This table summarizes calculated values of elastic constant C11, shear modulus and elastic constant C33 for 15 crystals that contain barium. Each value comes from PET-OMat-S+D3(BJ), as implemented in UPET 0.3.1. These results do not establish that each crystal can actually be made. Some of the structures considered exist only on paper.

\begin{tabular}{lrrr}
\hline
crystal & C11 (GPa) & shear modulus (GPa) & C33 (GPa) \\
\hline
BaCaZr2O6 (P4/mmm) & 314.6 & 80.1 & 317 \\
BaSrZr2O6 (P4/mmm) & 311.8 & 92.3 & 312 \\
BaZr2PbO6 (P4/mmm) & 297.7 & 85.2 & 304 \\
BaHfFe2O6 (R3) & 255.8 & 60.9 & 193 \\
BaNb2P2O11 (R-3m) & 185.5 & 49.5 & 96 \\
BaTa2Nb2O11 (R-3m) & 154.0 & 36.6 & 108 \\
Ba4As2O (I4/mmm) & 88.3 & 23.8 & 74 \\
Ba4Sb2O (I4/mmm) & 74.8 & 21.3 & 62 \\
Ba4Bi2O (I4/mmm) & 67.5 & 19.9 & 57 \\
Ba3Se2S (P-6m2) & 60.2 & 20.5 & 78 \\
BaCa2AsP (P4mm) & 57.0 & 8.1 & 43 \\
BaCl2 (P-62m) & 56.9 & 15.1 & 51 \\
BaPb2P2 (P-3m1) & 56.4 & 9.6 & 49 \\
Ba2PI (R-3m) & 49.4 & 14.5 & 38 \\
BaSr2AsP (P4mm) & 40.1 & 4.3 & 30 \\
\hline
\end{tabular}

A higher shear modulus generally goes along with a higher elastic constant C33 in this set. An example of an exception is provided by BaSrZr2O6 and BaCaZr2O6. The shear modulus is higher for BaSrZr2O6 (92.3 GPa) than for BaCaZr2O6 (80.1 GPa), but the elastic constant C33 is lower for BaSrZr2O6, at 312 GPa against 317 GPa.

Averaged over the 3 crystals that contain zirconium, the shear modulus is 85.9 GPa, while the remaining crystals average 23.7 GPa. A consistent decline in shear modulus appears down the group in the series Ba4As2O 23.8 GPa, Ba4Sb2O 21.3 GPa, Ba4Bi2O 19.9 GPa. In terms of shear modulus, the table spans from BaSr2AsP, at 4.3 GPa, up to BaSrZr2O6, at 92.3 GPa.